This memo reports minimum direct gap, electron affinity and ionisation energy for 9 single layers. All values come from r2SCAN calculations in VASP 6.6.1. The structures are relaxed with PBE first and then used as they are.

| crystal | minimum direct gap (eV) | electron affinity (eV) | ionisation energy (eV) |
|---|---|---|---|
| LiGaCl4 | 3.92 | 4.4 | 8.23 |
| LiScCl4 | 3.58 | 4.7 | 8.27 |
| SnPbF8 | 2.93 | 7.9 | 10.86 |
| HfBrN | 2.53 | 3.9 | 6.46 |
| GaSe | 2.34 | 3.8 | 6.10 |
| ZrSeS | 1.67 | 5.2 | 6.29 |
| MoTeSe | 1.28 | 3.9 | 5.19 |
| Sn2Se3S | 1.18 | 5.3 | 6.37 |
| P2Te2S | 0.91 | 3.8 | 4.62 |

Crystals with a larger electron affinity mostly have a higher ionisation energy as well. One exception is ZrSeS compared with LiGaCl4. Its electron affinity is larger (5.2 eV against 4.4 eV), while its ionisation energy is lower (6.29 eV against 8.23 eV).